## Results for crystals of four elements: density, formation energy and volume per atom

Below are density, formation energy and volume per atom of 12 crystals of four elements. All values come from LDA calculations run in VASP 6.6.1.

```
crystal	structure	density (g/cm³)	formation energy (eV/atom)	volume per atom (Å³)
LaScAl2O6	R32	5.571	-3.656	9.95
Mg2HfGeO6	R3	6.434	-3.046	10.21
ZrHfMoN3	P3m1	10.473	-1.580	10.77
EuTi2PbO6	I-42m	7.947	-3.156	11.51
K2TaNbO6	Fm-3m	5.993	-3.005	12.42
Sr2NbSnO6	P4/mmm	6.168	-2.906	13.00
Ba2ZrTiO6	Amm2	6.237	-3.604	13.57
BaCaZr2O6	Amm2	5.388	-3.629	14.05
Al3In3As2N4	P3m1	5.351	-0.404	16.32
Pt2TeSeS2	Cm	9.521	-0.454	19.21
Ge4SnSe3S2	R3m	5.565	-0.310	21.20
Ga5SbAs2P2	I-4m2	5.123	-0.279	22.11
```

Ga5SbAs2P2 has the highest formation energy (−0.279 eV/atom), LaScAl2O6 the lowest (−3.656 eV/atom). The volume per atom and the formation energy tend to rise together, with some exceptions. Not every pair follows this. For BaCaZr2O6 the volume per atom is 14.05 Å³, for ZrHfMoN3 it is 10.77 Å³, yet the formation energy of BaCaZr2O6, at −3.629 eV/atom, is lower than the −1.580 eV/atom of ZrHfMoN3.